The table lists surface energy and band gap for 9 films that contain caesium. All values were calculated with LDA in GPAW.

| crystal | crystal structure | film | surface energy (J/m²) | band gap (eV) |
|---|---|---|---|---|
| Cs2ZrF6(10-10) | P-3m1 | 21.4 Å | 0.238 | 6.9 |
| CsCl(110) | CsCl type | 14.0 Å | 0.237 | 4.6 |
| Cs2ICl(10-10) | R-3m | 10.1 Å | 0.297 | 3.1 |
| Cs2SnCl6(111) | Fm-3m | 17.3 Å | 0.124 | 2.5 |
| Cs2TeCl6(111) | Fm-3m | 17.4 Å | 0.119 | 2.4 |
| CsICl2(11-20) | R-3m | 9.0 Å | 0.146 | 1.9 |
| CsPbBr3(100) | I4/mcm | 4.0 Å | 0.272 | 1.7 |
| CsSc3Au2Te6(110) | C2/m | 4.0 Å | 0.485 | 0.8 |
| CsK4(010) | C2/m | 14.7 Å | 0.113 | 0.0 |

Sorting by surface energy gives no clear order in the band gap. The band gap is largest for Cs2ZrF6(10-10) (6.9 eV) and smallest for CsK4(010) (0.0 eV).